We calculated change in volume per atom and distance to the site's neighbours for 11 point defects in crystals that contain thallium with r2SCAN, using the unnamed plane-wave code. The table gives the results.

| crystal | crystal structure | defect | change in volume (%) | mean distance to neighbours (Å) |
|---|---|---|---|---|
| La3Ga2In3Tl | P3 | Pb-doped, cell of 27 atoms | 1.85 | 3.285 |
| TlAgTe | Pnma | Bi-doped, cell of 24 atoms | -0.05 | 2.909 |
| Tl | hcp | Sn-doped, −1% biaxial strain in the (0001) plane, cell of 36 atoms | -0.15 | 3.474 |
| InTlP2 | Cm | Cd-doped, −2% biaxial strain in the (11-20) plane, cell of 36 atoms | -0.26 | 2.553 |
| TlBAsP | R3m | 14.3% Ge | -1.06 | 2.228 |
| GaTlTeSe | Ama2 | P-doped, cell of 32 atoms | -1.78 | 2.366 |
| LuTlSe2 | R-3m | 12.5% P | -2.24 | 2.767 |
| TlBiTe2 | R-3m | Cd-doped, cell of 28 atoms | -2.29 | 3.242 |
| TlS | I4/mcm | Zn-doped, cell of 32 atoms | -2.30 | 3.292 |
| NbTl3S4 | I-43m | 16.7% Hg | -2.92 | 2.954 |
| CaTl | CsCl type | 12.5% Hf | -3.24 | 3.151 |

In this set, the change in volume per atom does not follow the distance to the site's neighbours in any clear way. With almost equal distance to the site's neighbours, 2.909 Å for Bi-doped TlAgTe and 2.954 Å for NbTl3S4 with 16.7% Hg, the two differ clearly in change in volume per atom: -0.05 % against -2.92 %.